# Computed densities of states near the Fermi level of crystals that contain zirconium

For 9 crystals that contain zirconium, the densities of states near the Fermi level were obtained from HSE06 calculations carried out in the unnamed plane-wave code, and the results are compiled below. All calculations were carried out on structures previously relaxed with r2SCAN. The values of the mean atomic mass are derived from the composition alone and are not results of the calculations.

| crystal | mean atomic mass (u) | DOS within 0.2 eV of the Fermi level (states/eV per atom) |
|---|---|---|
| Zr3N (R-3c) | 71.9 | 0.61 |
| ZrNb3N4 (I4/mmm) | 53.2 | 0.39 |
| ZrTi2NbN4 (P4/mmm) | 42.0 | 0.34 |
| ZrPd7As2 (I4/mmm) | 98.6 | 0.32 |
| ZrTaVN3 (P-6) | 60.9 | 0.23 |
| ZrNb3CN3 (Amm2) | 53.0 | 0.23 |
| ZrTaVSi6 (P2) | 54.6 | 0.21 |
| ZrTiWSi6 (P2) | 54.6 | 0.20 |
| ZrTaNbSi6 (P2) | 59.3 | 0.18 |

Within this table, the density of states near the Fermi level shows no systematic dependence on the mean atomic mass. Among the crystals listed, Zr3N exhibits the highest density of states near the Fermi level, at 0.61 states/eV per atom, while ZrTaNbSi6 exhibits the lowest, at 0.18 states/eV per atom.